Defect formation energy and maximum shift of a host atom of point defects in crystals that contain sulfur

Consider the 17 point defects in crystals that contain sulfur in the table below, whose defect formation energy and maximum shift of a host atom have been obtained from MACE-MPA-0+D3(BJ) calculations run in MACE.

\begin{tabular}{lrrrr}
\hline
crystal & crystal structure & defect & defect formation energy (eV) & max. shift of a host atom (Å) \\
\hline
ZrHfSeS3 & P3m1 & O interstitial, cell of 25 atoms & -1.51 & 1.114 \\
LiYS2 & R-3m & Y interstitial, cell of 29 atoms & -0.81 & 3.474 \\
Ce2TeS2 & P-3m1 & S-on-Te antisite, cell of 30 atoms & -0.55 & 0.157 \\
WMoSe2S2 & P3m1 & Mo-on-W antisite, cell of 24 atoms & -0.27 & 0.075 \\
In8Se5S3 & Pm & S-on-Se antisite (site 1 of 5), cell of 32 atoms & -0.24 & 0.058 \\
SrCaTeS & R3m & Sr-on-Ca antisite, cell of 28 atoms & 0.00 & 0.072 \\
TaReMo2S8 & Pmm2 & Mo interstitial, cell of 25 atoms & 0.22 & 0.908 \\
WMoS4 & P-6m2 & Mo interstitial, cell of 25 atoms & 0.82 & 0.960 \\
ZnHgS2 & P3m1 & S interstitial, cell of 37 atoms & 1.01 & 1.110 \\
Sn2Se3S & P3m1 & Se vacancy (site 3 of 3), cell of 23 atoms & 1.42 & 0.558 \\
Li2Sb2Se3S & Cm & N interstitial, cell of 33 atoms & 1.67 & 0.756 \\
Ga2CS & R3m & Ga interstitial, cell of 29 atoms & 1.84 & 0.248 \\
CdCu2SnS4 & I-42m & Sn interstitial, cell of 33 atoms & 2.12 & 1.899 \\
Al2SeS & P-6m2 & Se vacancy, cell of 31 atoms & 2.95 & 0.340 \\
ZrHf2SeS5 & P3m1 & Se vacancy, cell of 35 atoms & 3.10 & 0.109 \\
ZrHfS4 & P-3m1 & S vacancy (next to 3 Hf), cell of 23 atoms & 3.72 & 0.129 \\
CaS & I4/mmm & Ca vacancy, −1.5\% biaxial strain in the (001) plane, cell of 31 atoms & 6.68 & 0.085 \\
\hline
\end{tabular}

The maximum shift of a host atom is largest for the Y interstitial in LiYS2, at 3.474 Å, and smallest for the S-on-Se antisite in In8Se5S3, at 0.058 Å. In this set of crystals, knowing the defect formation energy tells us little about the maximum shift of a host atom. In what follows the defects are neutral, and the energies assume that atoms are exchanged with the pure elements.